**Exercise on crystals of space group P6_3/mcm that contain antimony: formation energy, volume per atom and lattice parameter c**

We start from 14 crystals of space group P6_3/mcm that contain antimony. For each of them the table gives the formation energy, volume per atom and lattice parameter c, calculated at the PBE level with VASP 6.6.1.

| crystal | formation energy (eV/atom) | volume per atom (Å³) | c (Å) |
|---|---|---|---|
| V5CoSb3 | 0.027 | 15.8 | 5.20 |
| Ti5CoSb3 | -0.488 | 17.6 | 5.45 |
| V5Sb3P | -0.119 | 16.3 | 5.57 |
| Zr3Ti2NiSb3 | -0.651 | 19.6 | 5.66 |
| Hf5NiSb3 | -0.523 | 20.2 | 5.74 |
| Zr5CoSb3 | -0.679 | 20.8 | 5.80 |
| Zr5NiSb3 | -0.725 | 20.8 | 5.82 |
| Ho2Hf3CrSb3 | -0.365 | 22.2 | 5.95 |
| Sc5NiSb3 | -0.787 | 21.3 | 5.99 |
| Sm3VSb5 | -0.752 | 26.1 | 6.31 |
| Y5CoSb3 | -0.815 | 25.6 | 6.45 |
| La5Sb3 | -1.013 | 33.0 | 6.67 |
| La5CoSb3 | -0.873 | 30.1 | 6.84 |
| Li8NiSb3 | -0.442 | 17.5 | 8.09 |

No crystal in the table exceeds V5CoSb3 in formation energy (0.027 eV/atom), and none falls below La5Sb3 (-1.013 eV/atom). Compare the formation energy with the volume per atom: where the first is higher, the second is usually smaller.

Compare Ho2Hf3CrSb3 with Zr3Ti2NiSb3. Although Ho2Hf3CrSb3 has the higher formation energy of the two (-0.365 eV/atom against -0.651 eV/atom), its volume per atom of 22.2 Å³ is larger than the 19.6 Å³ of Zr3Ti2NiSb3. Among the crystals that contain vanadium, 3 in number, the formation energy averages -0.281 eV/atom. The other crystals average -0.669 eV/atom.